Calculations with PBE0@PBE in GPAW 26.7.0 supplied the minimum direct gaps for the 8 crystals of space group P6_222 listed here. Relaxation of the crystal structures preceded these calculations and was carried out with PBEsol. The mean atomic mass in the table is not a result of the calculations. It follows directly from the chemical formula.

```
crystal  minimum direct gap (eV)  mean atomic mass (u)
MgF2                       9.413                  20.8
ZnSe                       2.328                  72.2
SiO2                       8.398                  20.0
BeF2                      11.218                  15.7
CdF2                       6.581                  50.1
ZnF2                       7.503                  34.5
ZnTe                       1.939                  96.5
SnO2                       4.505                  50.2
```

Where the minimum direct gap is larger, the mean atomic mass is generally lower. The tendency does not hold everywhere. For MgF2, the minimum direct gap is 9.413 eV, above the 8.398 eV of SiO2, but the mean atomic mass of MgF2, 20.8 u, is higher than that of SiO2, 20.0 u. For the 4 members of the table that contain fluorine, the mean minimum direct gap comes to 8.679 eV. The other crystals reach a mean of 4.292 eV. The minimum direct gap ranges from 1.939 eV for ZnTe to 11.218 eV for BeF2.